## Computed elastic constant C33, maximum zone-centre phonon frequency without LO shift and elastic constant C12 of crystals that contain zirconium

The elastic constant C33, maximum zone-centre phonon frequency without LO shift and elastic constant C12 shown in the table for 16 crystals that contain zirconium are not measured but computed, using PET-OMat-S as implemented in UPET.

| crystal | structure | C33 (GPa) | max. phonon at Γ, no LO shift (cm⁻¹) | C12 (GPa) |
|---|---|---|---|---|
| ZrTa2Nb2WN6 | P-6 | 570.05 | 650.33 | 208 |
| ZrRuSi2 | P4/mmm | 249.58 | 364.93 | 180 |
| Zr2Nb3C2N3 | R3m | 402.50 | 641.61 | 151 |
| ZrHfMo4N6 | P3m1 | 637.02 | 775.62 | 144 |
| Zr2Ti5C3N4 | R3m | 442.44 | 682.42 | 143 |
| Zr4HfC2N3 | R-3m | 398.51 | 582.54 | 131 |
| CaZrNi10 | P6/mmm | 298.99 | 367.31 | 108 |
| Zr2HfNbO8 | I-42m | 253.35 | 662.10 | 108 |
| Zr2WSi2 | P4/mbm | 250.38 | 435.43 | 106 |
| Zr4In2CN | P-3m1 | 209.22 | 570.99 | 76 |
| Zr2AgC | P6_3/mmc | 162.92 | 535.47 | 76 |
| ZrCuPb | P6_3/mmc | 126.24 | 180.43 | 75 |
| Zr3Ti2Al | R32 | 175.06 | 287.65 | 64 |
| SrZrPd2P2 | R3m | 95.56 | 247.43 | 62 |
| LiZr4AlC2 | P-6m2 | 72.21 | 556.76 | 57 |
| Zr4In2BO | P-3m1 | 162.67 | 538.35 | 56 |

A general trend links the two properties, in that a higher maximum zone-centre phonon frequency without LO shift usually comes with a higher elastic constant C33. Compare LiZr4AlC2 with ZrRuSi2: LiZr4AlC2 has the higher maximum zone-centre phonon frequency without LO shift, 556.76 cm⁻¹ against 364.93 cm⁻¹, while its elastic constant C33 of 72.21 GPa is lower than the 249.58 GPa of ZrRuSi2. If we separate out the 6 crystals that contain nitrogen, their mean maximum zone-centre phonon frequency without LO shift is 650.59 cm⁻¹, while the others average 417.59 cm⁻¹. Although ZrTa2Nb2WN6 and Zr2HfNbO8 hardly differ in maximum zone-centre phonon frequency without LO shift (650.33 cm⁻¹ and 662.10 cm⁻¹), they are clearly apart in elastic constant C33, the values being 570.05 GPa for ZrTa2Nb2WN6 and 253.35 GPa for Zr2HfNbO8.